Point defects in crystals that contain phosphorus, calculated maximum gap near the Fermi level and change in volume per atom

For 13 point defects in crystals that contain phosphorus, maximum gap near the Fermi level and change in volume per atom were calculated with r2SCAN using the unnamed code. The results are tabulated below.

```
crystal    crystal structure                      defect  max. gap near the Fermi level (eV)  change in volume (%)
FePS                  P2_1/c                    6.25% Si                                0.62                   0.3
Mg2PN3                Cmc2_1                    12.5% As                                4.10                   1.3
BaSrCd4P4               C2/m  Ge-doped, cell of 30 atoms                                0.88                   0.7
In6SbAsP4               C222  Cd-doped, cell of 24 atoms                                0.37                  −0.3
BP                  wurtzite                    6.25% Sn                                0.92                   5.8
Cd2AsP3                   C2  Ag-doped, cell of 24 atoms                                0.85                  −0.8
Ga5InP6                   Cm  As-doped, cell of 24 atoms                                1.63                   0.9
Ga2AsP                 P-4m2  Ge-doped, cell of 32 atoms                                1.36                   0.1
ZnSnP2                 I-42d  Ti-doped, cell of 40 atoms                                1.04                  −0.8
AlGa3P4                P-43m  Ni-doped, cell of 32 atoms                                1.08                  −1.0
Cu3PSe4               Pmn2_1  Mn-doped, cell of 32 atoms                                0.23                   1.9
YPO4                I4_1/amd   N-doped, cell of 36 atoms                                4.26                   0.7
Zn3P2               P4_2/nmc  As-doped, cell of 40 atoms                                0.62                   0.6
```

Across these crystals, the change in volume per atom gives no clear indication of the maximum gap near the Fermi level. The change in volume per atom is largest for BP with 6.25% Sn, at 5.8 %, and smallest for Ni-doped AlGa3P4, at −1.0 %.